### Crystals of space group P3m1: minimum direct gap and effective hole mass

Below are 9 crystals of space group P3m1 with their minimum direct gap and effective hole mass, calculated with PBEsol using GPAW 26.7.0. All structures had been relaxed with PBE before these calculations. The mean atomic mass is set by the formula alone, not by the calculations.

| crystal | mean atomic mass (u) | minimum direct gap (eV) | hole mass (mₑ) |
|---|---|---|---|
| Y3Sc2InN6 | 46.3 | 0.99 | 0.560 |
| MgCd3Te2Se2 | 96.8 | 0.34 | 0.177 |
| AlInP2 | 50.9 | 1.09 | 0.257 |
| ZrHfGeO6 | 48.7 | 2.12 | 0.962 |
| Al4SbAs2P | 51.3 | 0.39 | 0.261 |
| Rb3BiSbCl9 | 64.7 | 2.74 | 1.150 |
| ZnCd3Se4 | 89.8 | 0.43 | 0.145 |
| K3BiSbCl9 | 54.8 | 2.74 | 0.977 |
| Na3BiSbCl9 | 51.3 | 2.68 | 0.690 |

The effective hole mass mostly goes up with the minimum direct gap. Compare AlInP2 and Y3Sc2InN6. The minimum direct gap is 1.09 eV for AlInP2 and 0.99 eV for Y3Sc2InN6, so AlInP2 has the larger minimum direct gap. Still, its effective hole mass of 0.257 mₑ is smaller than the 0.560 mₑ of Y3Sc2InN6. Going down the group, the effective hole mass rises at each step: Na3BiSbCl9 0.690 mₑ, K3BiSbCl9 0.977 mₑ, Rb3BiSbCl9 1.150 mₑ. By effective hole mass, Rb3BiSbCl9 comes out on top with 1.150 mₑ and ZnCd3Se4 at the bottom with 0.145 mₑ.